## Crystals of space group C2: computed Debye temperature, electronic permittivity and volume per atom

We calculate the Debye temperature, electronic permittivity and volume per atom of 6 crystals of space group C2 with PBEsol, using the unnamed code, and collect the results in the table below.

| crystal | elastic Debye temperature (K) | electronic relative permittivity | volume per atom (Å³) |
|---|---|---|---|
| TiSi2GeO8 | 375.17 | 2.65 | 16.53 |
| YScSi2O7 | 596.15 | 3.46 | 12.09 |
| NaLi3Nb4O12 | 402.82 | 4.16 | 12.09 |
| Li2Ga2Se3S | 254.05 | 5.78 | 22.13 |
| GaPSe2S2 | 231.08 | 6.88 | 23.77 |
| Al2Au2SeS3 | 212.36 | 8.12 | 20.84 |

Crystals with a higher Debye temperature mostly have a smaller volume per atom. A comparison of Li2Ga2Se3S and Al2Au2SeS3 runs against this tendency. Li2Ga2Se3S has the higher Debye temperature of the two (254.05 K against 212.36 K), while its volume per atom (22.13 Å³) is larger than that of Al2Au2SeS3 (20.84 Å³). For the 3 crystals that contain sulfur, the mean volume per atom is 22.25 Å³, compared with 13.57 Å³ for the rest.